### Calculated volume per atom and density of crystals of space group Fm-3m that contain hydrogen

The table below lists the volume per atom and density of 10 crystals of space group Fm-3m that contain hydrogen, calculated with PET-OMAD-S in UPET. The mean atomic mass is not a calculated result. It follows directly from the formula.

| crystal | mean atomic mass (u) | volume per atom (Å³) | density (g/cm³) |
|---|---|---|---|
| Ca2OsH6 | 30.71 | 10.1 | 5.028 |
| Mg2FeH6 | 12.28 | 7.1 | 2.886 |
| Ba2RuH6 | 42.42 | 14.0 | 5.045 |
| InBiH6 | 41.23 | 16.0 | 4.281 |
| Sr2RuH6 | 31.37 | 11.8 | 4.413 |
| Ba2OsH6 | 52.33 | 14.1 | 6.164 |
| AlBiH6 | 30.25 | 14.1 | 3.564 |
| ScBiH6 | 32.50 | 16.7 | 3.227 |
| Sr2FeH6 | 26.35 | 11.0 | 3.989 |
| Mg2OsH6 | 27.21 | 8.0 | 5.617 |

The largest volume per atom in the table belongs to ScBiH6 (16.7 Å³), the smallest to Mg2FeH6 (7.1 Å³). Compare the mean atomic mass and volume per atom columns: a higher mean atomic mass tends to go with a larger volume per atom. ScBiH6 and Ba2OsH6 break the rule: Ba2OsH6 has a higher mean atomic mass (52.33 u against 32.50 u) and still a smaller volume per atom (14.1 Å³ against 16.7 Å³). Sr2RuH6 is another exception: its mean atomic mass is higher than that of AlBiH6 (31.37 u against 30.25 u), yet its volume per atom is smaller (11.8 Å³ against 14.1 Å³). Mean volume per atom: 15.6 Å³ for the 3 crystals that contain bismuth, 10.9 Å³ for all others.